**Computed band gaps for a set of crystals of space group C2 that contain nitrogen**

The following table collects band gaps for 16 crystals of space group C2 that contain nitrogen. These are calculated values, obtained with PBE using GPAW. These calculations start from structures that had been relaxed with PBEsol, not with the method used for the values themselves. The mean atomic mass in the table is not a result of the calculations. It follows directly from the formula.

```
crystal       mean atomic mass (u)  band gap (eV)
NaLi3H8N4                      6.7          2.740
NaLi2AgH8N4                   13.1          2.327
Sc4N3F3                       27.9          1.914
ScGa2InB4N8                   28.4          2.575
Zr3Si3N8                      33.6          1.473
Sc2Al2GaInN6                  34.4          1.816
Ti7CrCN3                      36.8          0.000
Cu2NCl                        44.1          0.000
Ga3In2N5                      50.9          0.743
Hf3Si3N8                      52.3          1.698
HfSi3Pb2N8                    56.4          0.195
Si3Pb3N8                      58.4          0.000
Ga3In2As2N3                   63.1          0.000
ZrHf2TiNb2N6                  63.8          0.000
TaNb3N4                       64.5          0.000
AlIn4As3N2                    73.9          0.000
```

The mean atomic mass and the band gap tend to move in opposite directions: where the mean atomic mass is higher, the band gap is mostly smaller. An exception is HfSi3Pb2N8. Its mean atomic mass (56.4 u) is higher than that of Ti7CrCN3 (36.8 u), while its band gap (0.195 eV) is larger than that of Ti7CrCN3 (0.000 eV). On average, the band gap is 2.102 eV for the 3 crystals that contain scandium and 0.706 eV for the rest.